### Maximum gap near the Fermi level and distance to the site's neighbours of phosphorus-doped crystals

We calculated the maximum gap near the Fermi level and distance to the site's neighbours of 12 phosphorus-doped crystals with r2SCAN+D3(BJ) in VASP 6.6.1. The results are collected in the table below.

| crystal | crystal structure | defect | max. gap near the Fermi level (eV) | mean distance to neighbours (Å) |
|---|---|---|---|---|
| Ga3InS4 | P3m1 | P-doped, cell of 32 atoms | 1.113 | 2.31 |
| CaH2O2 | P-3m1 | P-doped, cell of 30 atoms | 2.840 | 1.40 |
| Sn4Se5S3 | Pm | P-doped, cell of 24 atoms | 0.581 | 2.61 |
| W2TeSe2S | P3m1 | P-doped, cell of 24 atoms | 0.350 | 2.41 |
| GaS | P6_3/mmc | P-doped, cell of 32 atoms | 1.334 | 2.29 |
| HfS2 | CdI2 type | P-doped, cell of 27 atoms | 0.979 | 2.55 |
| Sb4Te5Se | P2/m | P-doped, cell of 40 atoms | 0.215 | 2.89 |
| SnC | P6_3mc | P-doped, cell of 32 atoms | 0.685 | 2.47 |
| Se | P3_121 | P-doped, cell of 27 atoms | 0.613 | 2.28 |
| Mg2H2O3 | P-3m1 | P-doped, cell of 28 atoms | 1.687 | 2.36 |
| Sn4SeS7 | P3m1 | P-doped, cell of 36 atoms | 0.609 | 2.57 |
| In2SeS | P6_3mc | P-doped, cell of 32 atoms | 0.623 | 2.51 |

The table shows a tendency for the distance to the site's neighbours to decrease as the maximum gap near the Fermi level increases. Some crystals do not fit this tendency. P-doped HfS2 and P-doped W2TeSe2S do not follow this tendency. P-doped HfS2 has the larger maximum gap near the Fermi level (0.979 eV against 0.350 eV), but its distance to the site's neighbours is larger (2.55 Å against 2.41 Å). The largest maximum gap near the Fermi level in the table belongs to P-doped CaH2O2 (2.840 eV), and the smallest to P-doped Sb4Te5Se (0.215 eV). The mean maximum gap near the Fermi level is 0.498 eV for the 6 crystals that contain selenium and 1.440 eV for the crystals that do not.